### Computed mean nearest-neighbour distance, formation energy and density of crystals of three elements

This table holds 12 crystals of three elements. Its columns give the mean nearest-neighbour distance, formation energy and density. All values came from PBEsol calculations in VASP.

\begin{tabular}{lrrr}
\hline
crystal & mean nearest-neighbour distance (Å) & formation energy (eV/atom) & density (g/cm³) \\
\hline
MoGe2C3 (P6\_3mc) & 1.98 & 0.52 & 6.304 \\
Si3GeC2 (Cc) & 1.98 & 0.10 & 3.794 \\
Ta3NbCr8 (P3m1) & 2.53 & -0.08 & 10.817 \\
MnHgS2 (Cm) & 2.39 & -0.32 & 5.894 \\
ScZn2Ge (P4/mmm) & 2.77 & -0.46 & 6.452 \\
PtRuO4 (Cmmm) & 1.95 & -0.87 & 9.419 \\
NaTlO2 (R-3m) & 2.34 & -1.15 & 7.983 \\
Sc3SnN (Pm-3m) & 2.39 & -1.31 & 5.185 \\
TiTeO4 (Cmmm) & 2.00 & -1.99 & 5.453 \\
YIn3O6 (Pm) & 2.17 & -2.08 & 7.046 \\
SrZnO2 (Pnma) & 2.11 & -2.18 & 5.641 \\
BaTiO3 (cubic perovskite) & 2.15 & -3.22 & 6.179 \\
\hline
\end{tabular}

The formation energy was highest for MoGe2C3 (0.52 eV/atom) and lowest for BaTiO3 (−3.22 eV/atom). In these crystals, the formation energy did not follow the density in any clear way. The 6 crystals that contain oxygen had a mean formation energy of −1.92 eV/atom. The others averaged −0.26 eV/atom.